Below are the electron affinity and band gap of 6 films with (001) faces. We calculated them with AM05, using SIESTA 5.4.2. Structural relaxation was done first, with r2SCAN, not with the method used for the values here.

```
crystal      crystal structure    film  electron affinity (eV)  band gap (eV)
SrS(001)             rock salt  12.0 Å                     1.6           2.57
SiO2(001)                 C2/c   3.4 Å                     3.5           4.90
SiGeO4(001)             P2_1/c   4.7 Å                     3.6           4.25
RuSe2(001)                Pa-3  12.0 Å                     4.2           0.61
TiGeO4(001)             P2_1/c   4.9 Å                     4.5           2.29
AlGaS3(001)               C2/m  20.3 Å                     4.7           1.52
```

On the whole, a crystal with a larger band gap has a smaller electron affinity. This is a tendency, not a law. SiO2(001) is an exception. Its band gap is larger than that of SrS(001) (4.90 eV against 2.57 eV). Yet its electron affinity is larger: 3.5 eV against 1.6 eV. SiO2(001) has the largest band gap in the table, at 4.90 eV. RuSe2(001) has the smallest band gap, at 0.61 eV.